Crystals of three elements and their calculated density and density of states near the Fermi level

For 13 crystals of three elements, the density and density of states near the Fermi level were obtained from optB88-vdW calculations in VASP 6.6.1 and are collected in the following table.

```
crystal            density (g/cm³)  DOS within 0.2 eV of the Fermi level (states/eV per atom)
CoSbS (Pmn2_1)                6.77                                                        0.2
Sn2NCl (R-3m)                 5.69                                                        0.2
Sc2GeTe4 (R3m)                5.32                                                        0.2
GaCu6Pb (Pmm2)                9.48                                                        0.3
Al2TeS (P4/mmm)               4.02                                                        0.4
WMoN2 (P6_3/mmc)             12.52                                                        0.4
LiAl2Ir (Heusler)             7.63                                                        0.4
ZrTiN2 (P4/mmm)               6.30                                                        0.4
Zr2PdSb3 (P-4m2)              7.94                                                        0.5
VAlMo (I4mm)                  6.47                                                        0.6
TiCrC (P3m1)                  5.52                                                        0.9
Ba3GaO (Pm-3m)                5.22                                                        1.0
FeNi6Pt (P4/mmm)             10.78                                                        1.3
```

Within this set, the density and the density of states near the Fermi level appear to be unrelated. The density of Sc2GeTe4 and Ba3GaO is almost the same (5.32 g/cm³ and 5.22 g/cm³), but their density of states near the Fermi level differs clearly (0.2 states/eV per atom and 1.0 states/eV per atom).